This memo reports lattice parameter a and density for 10 crystals with the fcc structure. All values come from revPBE+D4 calculations in VASP.

```
crystal  a (Å)  density (g/cm³)
Sb       4.678              7.9
Hf       4.478             13.2
Nb       4.193              8.4
Ti       4.100              4.6
Au       4.094             19.1
W        4.009             18.9
Al       3.969              2.9
Zn       3.865              7.5
Rh       3.772             12.7
Cu       3.558              9.4
```

The table shows no clear relation between the density and the lattice parameter a. The lattice parameter a ranges from 3.558 Å for Cu up to 4.678 Å for Sb.